The substitution energy, change in volume per atom and distance to the site's neighbours of 10 gallium-doped crystals were calculated with PET-OMat-S, using UPET, and are given in the table.

```
crystal	crystal structure	defect	substitution energy (eV)	change in volume (%)	mean distance to neighbours (Å)
WSi2	P6_222	Ga-doped, cell of 27 atoms	0.27	0.62	2.66
Co4Si3Ge	R3	Ga-doped, cell of 32 atoms	-0.30	-0.04	2.59
SiGe	Cm	Ga-doped, cell of 32 atoms	0.13	0.60	2.45
Ti10Si3Ge3	P-62m	Ga-doped, cell of 32 atoms	0.96	0.56	2.78
HfSiC2	P3m1	Ga-doped, cell of 72 atoms	1.31	0.45	2.14
Pd2Pt2Si3Ge	Pm	Ga-doped, cell of 32 atoms	-0.53	-0.23	2.67
ZnAl6	R-3m	Ga-doped, cell of 28 atoms	0.12	0.32	2.85
ZnCd3Te3Se	R3m	Ga-doped, cell of 32 atoms	0.51	-0.52	2.72
CdS	I4/mmm	Ga-doped, +3% biaxial strain in the (001) plane, cell of 32 atoms	0.29	-0.60	2.59
W3Si5Ge	Fmm2	Ga-doped, cell of 27 atoms	0.56	0.67	2.68
```

Distance to the site's neighbours is largest for Ga-doped ZnAl6 (2.85 Å) and smallest for Ga-doped HfSiC2 (2.14 Å). Substitution energy and distance to the site's neighbours are not clearly related here. Neutral defects only. Energies assume exchange of atoms with the pure elements.